## Table of distance to the site's neighbours and maximum gap near the Fermi level for point defects in crystals that contain phosphorus

This data set lists the distance to the site's neighbours and maximum gap near the Fermi level of 8 point defects in crystals that contain phosphorus. All values were calculated with PBE in Quantum ESPRESSO 7.5.

| crystal | crystal structure | defect | mean distance to neighbours (Å) | max. gap near the Fermi level (eV) |
|---|---|---|---|---|
| P | – | 12.5% Sb, sheet | 2.559 | 0.853 |
| Al2B3PN4 | Imm2 | 16.7% Si | 1.827 | 0.628 |
| GaP | zinc blende | 6.25% Se | 2.564 | 1.347 |
| Al3Ga3AsP5 | P1 | Pb-doped, cell of 36 atoms | 2.700 | 1.028 |
| AlInP2 | R3m | Ge-doped, cell of 28 atoms | 2.430 | 1.142 |
| Ga2AsP | P-4m2 | 25% Si, +1% biaxial strain in the (001) plane | 2.409 | 0.366 |
| Ga4As3P | P-43m | S-doped, cell of 32 atoms | 2.515 | 0.312 |
| Na3BP2 | P2_1/c | Ge-doped, cell of 24 atoms | 1.952 | 1.347 |

The largest distance to the site's neighbours in the table belongs to Pb-doped Al3Ga3AsP5 (2.700 Å), and the smallest to Al2B3PN4 with 16.7% Si (1.827 Å). Across these entries, distance to the site's neighbours does not follow maximum gap near the Fermi level in any obvious way. The 4 crystals that contain gallium have a mean distance to the site's neighbours of 2.547 Å. For the remaining entries the mean is 2.192 Å.